### The ionisation energy, electron affinity and band gap of films with (010) faces that contain nitrogen

For each of 12 films with (010) faces that contain nitrogen, the table gives the ionisation energy, electron affinity and band gap as calculated with PBEsol in VASP.

```
crystal	crystal structure	film	ionisation energy (eV)	electron affinity (eV)	band gap (eV)
CaMgC2N4(010)	C2/m	3.4 Å	5.73	1.86	3.86
GaPN2O(010)	Cm	17.6 Å	7.21	4.30	2.91
Al2In2PN3(010)	Cm	3.5 Å	5.75	3.76	1.99
Al2In2AsN3(010)	Cm	3.5 Å	5.39	3.52	1.87
Si6Sb2N4O3(010)	–	8 Å, Sb at the surface	4.18	2.83	1.36
Sc2GaN3(010)	Immm	4.5 Å	4.00	2.73	1.27
Sc5Al5In10P4N16(010)	–	8 Å, P at the surface	5.60	4.41	1.18
MgCd3Ge4N8(010)	–	14 Å, Mg at the surface	5.51	4.41	1.10
InAlN2(010)	Pmc2_1	11.5 Å	5.22	4.23	1.00
Sc2AlInN4(010)	Cm	4.7 Å	4.18	3.31	0.87
YGa2InN4(010)	–	12 Å, Y at the surface	3.05	2.33	0.72
YSc2AlN4(010)	Cm	7.9 Å	3.31	2.86	0.45
```

The band gap ranges from 0.45 eV for YSc2AlN4(010) to 3.86 eV for CaMgC2N4(010). There is a general tendency for a larger band gap to be accompanied by a higher ionisation energy.

Compare Si6Sb2N4O3(010) with MgCd3Ge4N8(010): the band gap is 1.36 eV for Si6Sb2N4O3(010) and 1.10 eV for MgCd3Ge4N8(010), so larger for Si6Sb2N4O3(010), whereas the ionisation energy of Si6Sb2N4O3(010), 4.18 eV, is lower than that of MgCd3Ge4N8(010), 5.51 eV. The mean band gap is 0.94 eV for the 4 crystals that contain scandium and 1.85 eV for the remainder.